The following 7 point defects in crystals that contain sulfur were calculated with PBE+D3(BJ) in VASP 6.6.1, and the table reports their defect formation energy, maximum atomic spin moment and density of states near the Fermi level.

<table>
<tr><th>crystal</th><th>crystal structure</th><th>defect</th><th>defect formation energy (eV)</th><th>max. spin moment of an atom (μB)</th><th>DOS within 0.4 eV of the Fermi level (states/eV per atom)</th></tr>
<tr><td>NbVW2S8</td><td>Pmm2</td><td>V-on-W antisite (site 2 of 2), cell of 24 atoms</td><td>0.0</td><td>0.795</td><td>0.4</td></tr>
<tr><td>VWSe2S2</td><td>P3m1</td><td>Se-on-S antisite (next to 3 V), cell of 24 atoms</td><td>0.5</td><td>0.768</td><td>0.3</td></tr>
<tr><td>VMoS4</td><td>P-3m1</td><td>V vacancy, cell of 47 atoms</td><td>5.4</td><td>0.688</td><td>0.3</td></tr>
<tr><td>VWS4</td><td>P-6m2</td><td>S vacancy (next to 3 W), cell of 23 atoms</td><td>3.4</td><td>0.727</td><td>0.3</td></tr>
<tr><td>ScVSe2S2</td><td>P3m1</td><td>S-on-Se antisite (next to 3 Sc), cell of 24 atoms</td><td>0.0</td><td>0.879</td><td>0.5</td></tr>
<tr><td>NbVSnS6</td><td>Cm</td><td>S vacancy (next to 2 Nb and 1 Sn), cell of 26 atoms</td><td>1.8</td><td>1.023</td><td>0.5</td></tr>
<tr><td>VMoSe2S2</td><td>P3m1</td><td>H interstitial, cell of 25 atoms</td><td>-0.1</td><td>0.674</td><td>0.2</td></tr>
</table>

Taken as a whole, the entries with a larger maximum atomic spin moment also show a higher density of states near the Fermi level in most cases. Among the crystals listed, the S vacancy in NbVSnS6 has the largest maximum atomic spin moment, at 1.023 μB, while the H interstitial in VMoSe2S2 has the smallest, at 0.674 μB. All defects considered here are neutral. Their energies are given for atoms exchanged with the pure elements.